The following table covers 9 crystals of space group Immm that contain copper and gives their Fermi velocity, formation energy, density and mean nearest-neighbour distance as calculated with PBEsol in VASP 6.6.1.

\begin{tabular}{lrrrr}
\hline
crystal & mean Fermi velocity (×10⁵ m/s) & formation energy (eV/atom) & density (g/cm³) & mean nearest-neighbour distance (Å) \\
\hline
Al2Cu & 10.9 & -0.0695 & 4.56 & 2.673 \\
In2Cu & 11.7 & 0.1662 & 8.15 & 2.656 \\
Cu2Pt & 6.4 & -0.1161 & 14.02 & 2.590 \\
TaCu2 & 5.1 & 0.1398 & 12.60 & 2.590 \\
Cu2Rh & 3.1 & 0.1045 & 10.40 & 2.571 \\
Cu2Ag & 10.7 & 0.0863 & 9.86 & 2.564 \\
Cu2Ru & 3.7 & 0.3213 & 10.35 & 2.475 \\
VCu2 & 2.6 & 0.1239 & 8.32 & 2.443 \\
AlCoCu2 & 3.4 & -0.1369 & 7.67 & 2.434 \\
\hline
\end{tabular}

The mean nearest-neighbour distance ranges from 2.434 Å for AlCoCu2 up to 2.673 Å for Al2Cu. In general, where the mean nearest-neighbour distance is larger, the Fermi velocity is higher too. One exception is TaCu2 compared with Cu2Ag. Its mean nearest-neighbour distance is larger (2.590 Å against 2.564 Å), while its Fermi velocity is lower (5.1 ×10⁵ m/s against 10.7 ×10⁵ m/s). Cu2Rh and Cu2Ag share almost the same mean nearest-neighbour distance (2.571 Å, 2.564 Å) and still differ clearly in Fermi velocity (3.1 ×10⁵ m/s, 10.7 ×10⁵ m/s).